## Overview of the calculated band gaps of crystals that contain iodine

The table collects the calculated band gaps of 13 crystals that contain iodine, obtained with WC as implemented in Quantum ESPRESSO. The crystal structures had previously been relaxed with PBE. The column of mean atomic masses is given by the formula of each crystal rather than by the calculations.

| crystal | band gap (eV) | mean atomic mass (u) |
|---|---|---|
| Li6IClO2 (P4/mmm) | 4.24 | 23.60 |
| Li6S2ICl (P4/mmm) | 3.59 | 26.81 |
| Li6Se2ICl (P4/mmm) | 3.16 | 36.19 |
| Rb2HfI3Cl3 (Fmm2) | 2.33 | 92.94 |
| Rb2HfI6 (Fm-3m) | 2.08 | 123.43 |
| Cs3BiSbI9 (P3m1) | 1.76 | 133.68 |
| Cs2GaTlI3F3 (R3m) | 1.16 | 97.76 |
| CuAu2TeS3I (Cm) | 0.55 | 101.02 |
| K2Au2I3Br3 (Fmm2) | 0.55 | 109.25 |
| K2Au2I3Cl3 (Fmm2) | 0.53 | 95.92 |
| K2Au2I3F3 (Fmm2) | 0.35 | 90.98 |
| Cr2PI (Pmn2_1) | 0.00 | 65.47 |
| Ni2PI (Pmn2_1) | 0.00 | 68.81 |

For the crystals considered here, mean atomic mass and band gap vary largely independently of each other.

Band gaps calculated with WC are usually smaller than measured ones. Whether all of these crystals can be made is not shown by calculations of this kind, and several exist only on paper.